This table covers 8 crystals of space group P4/mmm. It shows density and formation energy. These were computed with revPBE, using GPAW 26.7.0. Unlike the other columns, the mean atomic mass is not computed. The formula gives it.

```json
[
  {"crystal": "LiAgO", "density (g/cm³)": 5.598, "mean atomic mass (u)": 44, "formation energy (eV/atom)": -0.814},
  {"crystal": "MgSnS2", "density (g/cm³)": 3.871, "mean atomic mass (u)": 52, "formation energy (eV/atom)": -0.747},
  {"crystal": "HfAl2PbO6", "density (g/cm³)": 8.346, "mean atomic mass (u)": 54, "formation energy (eV/atom)": -2.244},
  {"crystal": "Sc2PBr3", "density (g/cm³)": 3.786, "mean atomic mass (u)": 60, "formation energy (eV/atom)": -1.245},
  {"crystal": "MgSnSe2", "density (g/cm³)": 4.952, "mean atomic mass (u)": 75, "formation energy (eV/atom)": -0.705},
  {"crystal": "NiRu", "density (g/cm³)": 10.567, "mean atomic mass (u)": 80, "formation energy (eV/atom)": 0.158},
  {"crystal": "MgSnTe2", "density (g/cm³)": 5.414, "mean atomic mass (u)": 100, "formation energy (eV/atom)": -0.508},
  {"crystal": "AgAuO", "density (g/cm³)": 10.367, "mean atomic mass (u)": 107, "formation energy (eV/atom)": 0.294}
]
```

AgAuO has the highest formation energy, at 0.294 eV/atom. HfAl2PbO6 has the lowest, at -2.244 eV/atom. Crystals with a higher formation energy mostly have a higher mean atomic mass as well.

Compare LiAgO with HfAl2PbO6. LiAgO has the higher formation energy: -0.814 eV/atom against -2.244 eV/atom. Its mean atomic mass is lower, though: 44 u against 54 u. The same happens with MgSnS2 and Sc2PBr3. Here MgSnS2 has a higher formation energy of -0.747 eV/atom, while Sc2PBr3 has -1.245 eV/atom. Still, the mean atomic mass of MgSnS2 is lower: 52 u, compared with 60 u for Sc2PBr3. Going down a group gives this series: MgSnS2 -0.747 eV/atom, MgSnSe2 -0.705 eV/atom, MgSnTe2 -0.508 eV/atom. Each step increases the formation energy.

Keep in mind that revPBE usually overestimates volumes a little. The densities are therefore a little low.